Calculated with RPBE in GPAW 26.7.0: ionisation energy, electron affinity and band gap of 9 films that contain sulfur. All crystals were relaxed with PBE first.

```
crystal            crystal structure                   film  ionisation energy (eV)  electron affinity (eV)  band gap (eV)
Pb2SeS(11-20)                   R-3m                  8.6 Å                     4.7                    3.29            1.4
Zn2CdS3(100)                   I-4m2                  7.9 Å                     5.9                    3.85            2.1
Cs3Na6B3S2O7(100)                  –  9 Å, S at the surface                     3.2                    1.54            1.7
InCuSeS(11-20)                   R3m                  4.0 Å                     5.1                    3.61            1.5
Ge3TeSeS(010)                     Cm                  8.0 Å                     4.9                    3.89            1.0
BeS(110)                 zinc blende                  5.2 Å                     6.3                    2.33            3.9
PtS(101)                    P4_2/mmc                 15.3 Å                     5.3                    4.93            0.4
Zn2SeS(11-20)                   P3m1                  5.9 Å                     6.0                    3.44            2.5
ZnS(110)                 zinc blende                  5.8 Å                     6.0                    3.42            2.6
```

BeS(110) has the highest ionisation energy in the table, 6.3 eV. Cs3Na6B3S2O7(100) has the lowest, 3.2 eV. Mostly, the ionisation energy is higher in crystals whose band gap is larger. The tendency does not always hold. For Cs3Na6B3S2O7(100), the band gap is larger than for PtS(101) (1.7 eV against 0.4 eV), and still its ionisation energy is lower (3.2 eV against 5.3 eV). Split the table into the 3 crystals that contain zinc and the rest. The mean ionisation energy is 6.0 eV in the first group and 4.9 eV in the second.